The table below lists the distance to the site's neighbours, change in volume per atom and substitution energy of 10 point defects in crystals that contain scandium, all calculated with PBEsol in VASP 6.6.1.

| crystal | crystal structure | defect | mean distance to neighbours (Å) | change in volume (%) | substitution energy (eV) |
|---|---|---|---|---|---|
| ScAl2InS6 | R3 | Hg-doped, cell of 40 atoms | 2.8449 | 1.77 | 3.695 |
| LuSc3N4 | R-3m | Ca-doped, cell of 32 atoms | 2.3572 | 1.62 | 3.431 |
| ScAlN2 | Cm | Cd-doped, +1.5% biaxial strain in the (10-10) plane, cell of 36 atoms | 2.2621 | 1.40 | 4.491 |
| YScAl2N4 | R-3m | C-doped, cell of 32 atoms | 2.2354 | 0.77 | 4.232 |
| YSc2AlN4 | Cm | C-doped, cell of 32 atoms | 2.2572 | 0.68 | 4.197 |
| ScInN2 | R-3m | O-doped, +1.2% biaxial strain in the (0001) plane, cell of 28 atoms | 2.3565 | 0.54 | -1.790 |
| ScTaPd6 | P4/mmm | Cd-doped, cell of 32 atoms | 2.8296 | 0.17 | 1.458 |
| ScNbSi4 | I4/mmm | Mo-doped, cell of 24 atoms | 2.6315 | -0.86 | 0.911 |
| Sc3In | Cu3Au type | Zn-doped, cell of 32 atoms | 3.0970 | -0.97 | 0.822 |
| Ba2ScNbO6 | Fm-3m | Ti-doped, cell of 40 atoms | 2.0259 | -1.30 | 1.384 |

Of the crystals in the table, Cd-doped ScAlN2 has the highest substitution energy (4.491 eV) and O-doped ScInN2 the lowest substitution energy (-1.790 eV). There is a tendency for a larger change in volume per atom to go with a higher substitution energy. It is a tendency, not a strict rule. An example that does not fit is O-doped ScInN2, whose change in volume per atom of 0.54 % is larger than the -1.30 % of Ti-doped Ba2ScNbO6, while its substitution energy, at -1.790 eV, is lower than the 1.384 eV of Ti-doped Ba2ScNbO6. Averaged over the 4 crystals that contain aluminium, the substitution energy is 4.154 eV. For the remaining crystals the mean is 1.036 eV.